### Calculated surface energy and work function of films that contain arsenic

Listed below are the surface energy and work function of 12 films that contain arsenic, as calculated with LDA in VASP 6.6.1.

| crystal | crystal structure | film | surface energy (J/m²) | work function (eV) |
|---|---|---|---|---|
| Al2GaAsN2(100) | I-4m2 | 6.8 Å | 1.05 | 3.9 |
| SrPtAs(11-20) | P6_3/mmc | 8.4 Å | 1.14 | 4.0 |
| YVAs4(100) | Pmn2_1 | 7.1 Å | 1.04 | 4.4 |
| AlCoNiAs(010) | Pmc2_1 | 5.7 Å | 2.42 | 4.7 |
| NbAs2(100) | C2/m | 12.1 Å | 1.77 | 4.9 |
| PdAs2(001) | C2/c | 13.3 Å | 1.45 | 4.9 |
| Cu3PdAs2(001) | P-4m2 | 11.8 Å | 0.97 | 4.9 |
| Al2BiAs(11-20) | R3m | 6.3 Å | 0.64 | 5.0 |
| ZnSiAsP(11-20) | R3m | 5.7 Å | 0.88 | 5.5 |
| CuAsN2(110) | I-42d | 9.6 Å | 1.19 | 5.5 |
| B3SbAs2(100) | Imm2 | 5.2 Å | 1.65 | 5.6 |
| AlB3As2P2(11-20) | R3m | 5.1 Å | 1.39 | 5.6 |

No clear connection between surface energy and work function can be seen in these data.